Calculations with PBE in CP2K 2026.2 were carried out for 10 crystals of space group Cmcm. The table gives the resulting minimum direct gaps. Prior to these calculations, all structures were relaxed with PBEsol. The column for mean atomic mass is computed from the formula of each crystal and is independent of the method used.

```
crystal   minimum direct gap (eV)  mean atomic mass (u)
AgNbO3                       0.91                  49.8
CrAg2O4                      1.04                  47.4
TaNbO5                       1.41                  50.6
CsCuO2                       1.44                  57.1
MgTi2O5                      2.89                  25.0
SrBiIO2                      3.38                  91.1
SrBiClO2                     3.55                  72.8
MgZr2O5                      4.59                  35.8
MgHf2O5                      5.04                  57.7
NaBF4                        8.26                  18.3
```

No clear relation between the minimum direct gap and the mean atomic mass can be seen in this table. Descending one group of the periodic table gives the series MgTi2O5 2.89 eV, MgZr2O5 4.59 eV, MgHf2O5 5.04 eV. The minimum direct gap increases steadily along it. The largest minimum direct gap in the table belongs to NaBF4 (8.26 eV), the smallest to AgNbO3 (0.91 eV).